The table below gives the density and mean nearest-neighbour distance of 11 crystals of space group Immm, as calculated with PBE in VASP 6.6.1. The column with the mean atomic mass is given by the formula alone and is not a calculated result.

| crystal | density (g/cm³) | mean atomic mass (u) | mean nearest-neighbour distance (Å) |
|---|---|---|---|
| Ba3SrBi2 | 5.627 | 152.93 | 3.62 |
| Ta2SiGe | 11.679 | 115.65 | 2.60 |
| Cs2ZrAsP | 3.700 | 92.59 | 2.99 |
| Y3SbAs2 | 5.640 | 89.72 | 2.92 |
| NbW3Si8 | 8.638 | 72.43 | 2.64 |
| ZnCd2O3 | 7.462 | 56.37 | 2.25 |
| HfTi4N5 | 7.253 | 44.00 | 2.13 |
| Zr3Ti4N7 | 6.207 | 40.23 | 2.16 |
| NbV2C3 | 6.452 | 38.47 | 2.11 |
| ZrTi2N3 | 6.023 | 38.16 | 2.14 |
| Ti3SiO8 | 4.148 | 24.97 | 1.87 |

The highest density in the table is found for Ta2SiGe (11.679 g/cm³), and the lowest for Cs2ZrAsP (3.700 g/cm³). When the crystals are compared by density and by mean nearest-neighbour distance, no clear connection between the two is found. For the 3 crystals that contain silicon, the mean density is 8.155 g/cm³. For the remaining ones, it is 6.045 g/cm³. Volumes calculated with PBE are usually slightly larger than measured ones, so the densities come out slightly too low.